Notes on volume per atom and band gap of crystals of space group Pnma that contain tin

I ran PBEsol calculations in the unnamed plane-wave code for 11 crystals of space group Pnma that contain tin and collected their volume per atom and band gap in the table below.

```
crystal  volume per atom (Å³)  band gap (eV)
CsSnBr3                  35.8            2.2
CsSnCl3                  31.0            3.0
Sn2S3                    22.9            0.4
SrSnS3                   22.1            0.7
Ba2SnO4                  18.6            2.9
SnTeO4                   17.5            1.5
NiSn                     16.2            0.0
Rh2Sn                    15.5            0.0
SnSeO4                   15.5            2.7
Ni3Sn2                   14.7            0.0
SnSO4                    13.9            3.9
```

There is no clear tendency linking band gap and volume per atom among these entries. I get the largest volume per atom for CsSnBr3, at 35.8 Å³, and the smallest volume per atom for SnSO4, at 13.9 Å³.